For 14 crystals of four elements, elastic constant C44, elastic constant C11, elastic constant C33 and volume per atom were calculated with PET-OMat-S in UPET and are given in the table.

```
crystal              C44 (GPa)  C11 (GPa)  C33 (GPa)  volume per atom (Å³)
Ga4InSb4P (R3m)           23.5      79.51      92.85                29.443
Cd4Hg2Se3S3 (P3m1)        13.6      68.27      78.99                28.296
Mg2Cd2TeS3 (P3m1)         14.9      67.18      68.90                26.955
Ba2CeCrS6 (P4/mmm)        14.5      97.49     117.83                26.178
Zn2HgSe2S (I-4m2)         34.1      89.25      75.22                24.590
MgHf2IN3 (P4/mmm)         30.9     293.91     141.86                15.134
VW2MoSi8 (P4/mmm)        172.5     338.06     433.35                13.453
GaBAsN (R3m)              64.8     278.31     340.36                13.143
Al2Ni2PtRu (P4mm)        128.6     260.88     196.13                12.928
Co5Ni2SiGe3 (P-6m2)       54.4     264.07     275.32                12.070
Ca2TiRuO6 (P4/mmm)        64.7     275.07     292.87                11.821
HfTi2CN2 (P-3m1)         172.2     463.98     448.82                10.599
Li3PdRu3O8 (R-3m)         22.2     155.87     131.18                10.380
TiMnAl2O6 (R3)            79.0     331.54     309.43                 9.924
```

In most pairs of crystals, the one with the larger volume per atom had the lower elastic constant C33. The comparison of VW2MoSi8 with Li3PdRu3O8 ran the other way. With 13.453 Å³ against 10.380 Å³, VW2MoSi8 had the larger volume per atom, yet its elastic constant C33 of 433.35 GPa was higher than the 131.18 GPa of Li3PdRu3O8. At the top of the range in volume per atom stood Ga4InSb4P with 29.443 Å³, and at the bottom TiMnAl2O6 with 9.924 Å³.